### A computational survey of elastic constant C33 and density in crystals of space group P-6m2

The elastic constant C33 and density of 12 crystals of space group P-6m2 were determined by SevenNet-l3i5 calculations in SevenNet and are presented below.

<table>
<tr><th>crystal</th><th>C33 (GPa)</th><th>density (g/cm³)</th></tr>
<tr><td>Hf2Ta3NbN6</td><td>508.6</td><td>13.4</td></tr>
<tr><td>TiCo6Mo</td><td>349.4</td><td>9.0</td></tr>
<tr><td>BaSrHf2S6</td><td>109.6</td><td>5.1</td></tr>
<tr><td>Sc2AlInO6</td><td>233.5</td><td>4.5</td></tr>
<tr><td>NbMoN2</td><td>605.2</td><td>8.5</td></tr>
<tr><td>ZnGa2PbO6</td><td>160.6</td><td>6.8</td></tr>
<tr><td>Ti3Mn3Sn2</td><td>168.0</td><td>7.1</td></tr>
<tr><td>Mn3Fe3Sn2</td><td>291.0</td><td>8.6</td></tr>
<tr><td>Ti6GaSn</td><td>166.2</td><td>5.7</td></tr>
<tr><td>TaMnFe4</td><td>263.4</td><td>10.2</td></tr>
<tr><td>Sc2AlBiO6</td><td>193.8</td><td>5.3</td></tr>
<tr><td>La3ScGe3</td><td>42.3</td><td>5.7</td></tr>
</table>

A higher elastic constant C33 is, for the most part, accompanied by a higher density. One departure from the trend concerns Sc2AlInO6 and ZnGa2PbO6: the elastic constant C33 of Sc2AlInO6 is higher (233.5 GPa versus 160.6 GPa), yet its density (4.5 g/cm³) is lower than that of ZnGa2PbO6 (6.8 g/cm³).

Averaged over the 3 crystals that contain scandium, the density is 5.2 g/cm³. The other crystals average 8.3 g/cm³. Among the crystals considered, Hf2Ta3NbN6 has the highest density (13.4 g/cm³), while Sc2AlInO6 has the lowest (4.5 g/cm³).